# Calculated transverse speed of sound and Young's modulus of crystals that contain selenium

In this exercise we work with 11 crystals that contain selenium, whose transverse speed of sound and Young's modulus were computed at the r2SCAN+D3(BJ) level in GPAW 26.7.0.

```
crystal       structure  transverse speed of sound (km/s)  Young's modulus (GPa)
Zn4TeSe2S            Pm                              2.40                   79.3
HgSe        zinc blende                              1.25                   34.4
Mg3HgSe2S2         P3m1                              2.02                   46.0
ZnHgSe2          P6_3mc                              1.67                   52.1
Cd2SeS            P-4m2                              1.72                   42.8
SiSe2             I-42d                              2.14                   45.5
TiSe2              Pa-3                              2.68                  104.6
Na2Ag2TeSe         P4mm                              1.74                   44.8
ZnSe          rock salt                              2.61                  113.2
CdSe           wurtzite                              1.60                   39.8
Zn4TeSe3           Amm2                              2.31                   76.5
```

Transverse speed of sound and Young's modulus tend to move together here, a higher transverse speed of sound mostly coming with a higher Young's modulus. Against the tendency, SiSe2 combines a higher transverse speed of sound than ZnHgSe2 (2.14 km/s against 1.67 km/s) with a Young's modulus that is lower (45.5 GPa against 52.1 GPa). If only the 3 crystals that contain mercury are taken, the mean transverse speed of sound is 1.65 km/s. Without them it is 2.15 km/s.